In a series of VASP 6.6.1 calculations with PBEsol, the formation energy, mean nearest-neighbour distance and density were determined for 14 crystals of space group R3m, and the table summarizes the outcome.

| crystal | formation energy (eV/atom) | mean nearest-neighbour distance (Å) | density (g/cm³) |
|---|---|---|---|
| ZrHfSn2O6 | -2.604 | 2.06 | 7.0 |
| Li3Zr2Ir3B | -0.381 | 2.22 | 10.6 |
| VCu3Se3S | -0.509 | 2.27 | 5.2 |
| Ni2MoSi3 | -0.307 | 2.32 | 6.1 |
| Si9Sn | 0.066 | 2.37 | 2.9 |
| ZnInAsTe | -0.289 | 2.53 | 5.6 |
| TiSn3Te4S4 | -0.421 | 2.61 | 5.2 |
| Na2Cd3SeS3 | -0.694 | 2.61 | 4.1 |
| AgAuBr2 | -0.131 | 2.61 | 6.8 |
| Ga3InBBi5 | 0.297 | 2.65 | 7.5 |
| Ti2Al2Cu | -0.059 | 2.69 | 4.6 |
| Hg4SnTeS4 | -0.122 | 2.74 | 8.8 |
| MgSnTeSe | -0.657 | 2.89 | 5.6 |
| YInTeSe | -1.116 | 3.01 | 5.8 |

In the present set, the formation energy varies without any clear dependence on the mean nearest-neighbour distance. Of all the crystals listed, Ga3InBBi5 shows the highest formation energy (0.297 eV/atom) and ZrHfSn2O6 the lowest (-2.604 eV/atom).